I calculated the maximum atomic spin moment and volume per atom of 11 crystals of space group R-3 with PBE+U, using VASP, and the values are collected in the table below.

```
crystal     max. spin moment of an atom (μB)  volume per atom (Å³)
CrCuC2O6                                3.08                   9.9
LuV4Ni3O12                              1.83                  10.3
NaLuCo6O8                               2.61                  11.3
V3CuO7                                  0.94                  11.7
V3CoO7                                  2.67                  11.9
BaCr2Co2O8                              2.04                  12.8
Na2MnNiF6                               4.66                  12.9
MnCu3F6                                 4.67                  13.1
BaFe2As2O8                              3.79                  14.0
MnTl2I6O18                              3.15                  16.8
KMnSbO4                                 4.59                  18.4
```

The spread in maximum atomic spin moment is set by MnCu3F6, at 4.67 μB, and V3CuO7, at 0.94 μB. As far as I can see, maximum atomic spin moment and volume per atom tend to rise together here. Compare CrCuC2O6 with V3CuO7. The maximum atomic spin moment of CrCuC2O6 is 3.08 μB, that of V3CuO7 0.94 μB, but the volume per atom of CrCuC2O6, 9.9 Å³, is smaller than that of V3CuO7, 11.7 Å³. With a maximum atomic spin moment of 4.66 μB, Na2MnNiF6 is close to KMnSbO4 at 4.59 μB. Their volumes per atom, though, are 12.9 Å³ and 18.4 Å³. For the 4 crystals that contain manganese I get a mean maximum atomic spin moment of 4.27 μB, against 2.42 μB for all the others.

Calculations of this kind do not tell us whether all of these crystals can actually be made, and some of them exist only on paper.